Films with (10-10) faces compared by work function and surface energy

The following table gives work function and surface energy for each of 19 films with (10-10) faces, as calculated at the PBEsol level in GPAW 26.7.0.

\begin{tabular}{lrrrr}
\hline
crystal & crystal structure & film & work function (eV) & surface energy (J/m²) \\
\hline
Sr(10-10) & hcp & 7.2 Å & 2.58 & 0.40 \\
Cd(10-10) & hcp & 15.2 Å & 4.12 & 0.56 \\
CuH(10-10) & wurtzite & 4.9 Å & 4.22 & 0.58 \\
PtBi(10-10) & NiAs type & 3.8 Å & 4.75 & 0.70 \\
AlAg(10-10) & R-3m & 5.1 Å & 4.40 & 0.95 \\
ZnNiSn2(10-10) & P-3m1 & 10.8 Å & 4.40 & 0.95 \\
ZnGa2Ni(10-10) & P-3m1 & 16.7 Å & 4.22 & 1.06 \\
PtSn(10-10) & NiAs type & 7.1 Å & 4.38 & 1.10 \\
CuRhO2(10-10) & R-3m & 3.5 Å & 5.44 & 1.14 \\
La2CdPd4Pb(10-10) & P-3m1 & 12.1 Å & 3.38 & 1.32 \\
CoPd(10-10) & NiAs type & 4.6 Å & 5.13 & 1.83 \\
TiPdGe(10-10) & P-62m & 9.5 Å & 4.52 & 2.03 \\
Hf(10-10) & hcp & 10.9 Å & 3.98 & 2.06 \\
TaNbC2(10-10) & P-3m1 & 16.2 Å & 4.68 & 2.26 \\
TaNbN2(10-10) & P-3m1 & 10.0 Å & 4.29 & 2.37 \\
ZrTiN2(10-10) & R-3m & 3.6 Å & 3.01 & 2.89 \\
MnFe2(10-10) & P-3m1 & 10.2 Å & 4.18 & 3.16 \\
Ta2V3Si(10-10) & P6\_3/mmc & 4.2 Å & 4.43 & 3.25 \\
TiTaC2(10-10) & R-3m & 4.5 Å & 4.35 & 4.44 \\
\hline
\end{tabular}

Among these crystals, CuRhO2(10-10) has the largest work function (5.44 eV), while Sr(10-10) has the smallest (2.58 eV). No clear connection between the work function and the surface energy can be seen in these data. CuH(10-10) and TaNbN2(10-10) have nearly the same work function (4.22 eV and 4.29 eV), but their surface energy differs clearly: 0.58 J/m² against 2.37 J/m².